For 12 crystals that contain silver I calculated the density and volume per atom with MACE-MPA-0, using MACE, and the following table sets out the results. The mean atomic mass in the table is not a result of the calculations. It follows directly from the formula. Calculations of this kind leave open whether each of these crystals can be made. A few exist only on paper.

```json
[
  {"crystal": "AlInAg2Te4 (I-4)", "mean atomic mass (u)": 108.49, "density (g/cm³)": 5.404, "volume per atom (Å³)": 33.34},
  {"crystal": "YAgTe2 (P-42_1m)", "mean atomic mass (u)": 112.99, "density (g/cm³)": 6.269, "volume per atom (Å³)": 29.93},
  {"crystal": "KYAg8 (C2/m)", "mean atomic mass (u)": 99.10, "density (g/cm³)": 7.086, "volume per atom (Å³)": 23.22},
  {"crystal": "Ag2S (P4_32_12)", "mean atomic mass (u)": 82.60, "density (g/cm³)": 6.535, "volume per atom (Å³)": 20.99},
  {"crystal": "Cr3Ag2TeSe5S (P31m)", "mean atomic mass (u)": 77.19, "density (g/cm³)": 6.502, "volume per atom (Å³)": 19.71},
  {"crystal": "TiAl2Ag (P3m1)", "mean atomic mass (u)": 52.43, "density (g/cm³)": 5.212, "volume per atom (Å³)": 16.70},
  {"crystal": "NiCuAg4Ge2 (Pmm2)", "mean atomic mass (u)": 87.37, "density (g/cm³)": 9.012, "volume per atom (Å³)": 16.10},
  {"crystal": "TaAlAgRu (F-43m)", "mean atomic mass (u)": 104.22, "density (g/cm³)": 10.946, "volume per atom (Å³)": 15.81},
  {"crystal": "CuAgRhRu (F-43m)", "mean atomic mass (u)": 93.85, "density (g/cm³)": 10.586, "volume per atom (Å³)": 14.72},
  {"crystal": "CoAgPtRu (Pmmm)", "mean atomic mass (u)": 115.74, "density (g/cm³)": 13.227, "volume per atom (Å³)": 14.53},
  {"crystal": "AgRuSO (R3m)", "mean atomic mass (u)": 64.25, "density (g/cm³)": 7.594, "volume per atom (Å³)": 14.05},
  {"crystal": "Co3CuAg2 (P3m1)", "mean atomic mass (u)": 76.01, "density (g/cm³)": 9.215, "volume per atom (Å³)": 13.70}
]
```

Where the density is higher, the volume per atom is mostly smaller. I would point to KYAg8 and TiAl2Ag as a case that goes against this. Although KYAg8 has the higher density (7.086 g/cm³, compared with 5.212 g/cm³), its volume per atom (23.22 Å³) is larger than that of TiAl2Ag (16.70 Å³). Density is mass over volume per atom, so KYAg8 can be denser than TiAl2Ag with more room per atom only because its atoms are heavier, at 99.10 u against 52.43 u. Among the 3 crystals that contain tellurium, the volume per atom averages 27.66 Å³. Among the others it averages 16.65 Å³.